Films with (11-20) faces and their ionisation energy and minimum direct gap

For 7 films with (11-20) faces, the ionisation energy and minimum direct gap given below were obtained from PBE calculations carried out in CP2K. The calculations were performed on structures relaxed beforehand with PBEsol.

| crystal | crystal structure | film | ionisation energy (eV) | minimum direct gap (eV) |
|---|---|---|---|---|
| LiNbO3(11-20) | R-3 | 5.2 Å | 7.1 | 3.78 |
| MgSe(11-20) | wurtzite | 8.4 Å | 6.6 | 2.83 |
| YAlO3(11-20) | R-3c | 5.3 Å | 6.5 | 4.10 |
| Zn3CdHgS5(11-20) | R3m | 3.9 Å | 6.0 | 2.33 |
| Zn5Te3Se2(11-20) | R3m | 6.3 Å | 5.3 | 1.85 |
| AlIn2SbAs2(11-20) | P3m1 | 6.5 Å | 5.0 | 0.49 |
| Al2GaSb3(11-20) | P3m1 | 8.7 Å | 4.7 | 1.09 |

A higher ionisation energy is, for most entries, accompanied by a larger minimum direct gap. One exception concerns LiNbO3(11-20) and YAlO3(11-20). The ionisation energy is higher for LiNbO3(11-20) (7.1 eV) than for YAlO3(11-20) (6.5 eV), whereas the minimum direct gap is smaller for LiNbO3(11-20) (3.78 eV) than for YAlO3(11-20) (4.10 eV). With 4.10 eV, YAlO3(11-20) has the largest minimum direct gap of all entries, whereas the minimum direct gap of AlIn2SbAs2(11-20), 0.49 eV, is the smallest.